Crystals of three elements compared by density, formation energy and volume per atom

The table below lists the calculated density, formation energy and volume per atom of 6 crystals of three elements. All values were obtained with PET-OMAD-S in UPET.

| crystal | structure | density (g/cm³) | formation energy (eV/atom) | volume per atom (Å³) |
|---|---|---|---|---|
| BaLaBi | Imm2 | 7.12 | −0.638 | 37.7 |
| MgZnTe2 | R3m | 4.68 | −0.595 | 30.6 |
| Ga8AsP7 | Cm | 4.31 | −0.265 | 20.5 |
| Al2PdSi2 | P-3m1 | 4.29 | −0.071 | 16.8 |
| ZnSnN2 | P-6m2 | 6.88 | 0.148 | 12.8 |
| Si9SnC2 | Cm | 3.28 | 0.346 | 16.7 |

As a rule, though not without exceptions, the formation energy falls as the volume per atom rises. The trend fails for Si9SnC2 against ZnSnN2: Si9SnC2 leads in volume per atom (16.7 Å³ against 12.8 Å³), but its formation energy is higher (0.346 eV/atom against 0.148 eV/atom).